**Calculated lattice parameter a, formation energy and band gap for crystals with the half-Heusler structure that contain tellurium**

The following lattice parameter a, formation energy and band gap values were obtained from Quantum ESPRESSO calculations with PBEsol. The set comprised 6 crystals with the half-Heusler structure that contain tellurium. No calculation was needed for the mean atomic mass, which followed from the formula.

| crystal | a (Å) | formation energy (eV/atom) | mean atomic mass (u) | band gap (eV) |
|---|---|---|---|---|
| ScRhTe | 6.24 | -1.09 | 91.8 | 0.5 |
| CsKTe | 8.48 | -0.99 | 99.9 | 1.9 |
| RbKTe | 8.26 | -0.98 | 84.1 | 2.0 |
| ZrRuTe | 6.25 | -0.71 | 106.6 | 1.0 |
| TiRuTe | 6.08 | -0.56 | 92.2 | 0.7 |
| LiAgTe | 6.50 | -0.53 | 80.8 | 0.7 |

The lattice parameter a was largest for CsKTe (8.48 Å) and smallest for TiRuTe (6.08 Å). Crystals with a larger lattice parameter a generally had a larger band gap as well. Against the tendency, ScRhTe shows a larger lattice parameter a than TiRuTe (6.24 Å vs. 6.08 Å), while its band gap is smaller (0.5 eV vs. 0.7 eV).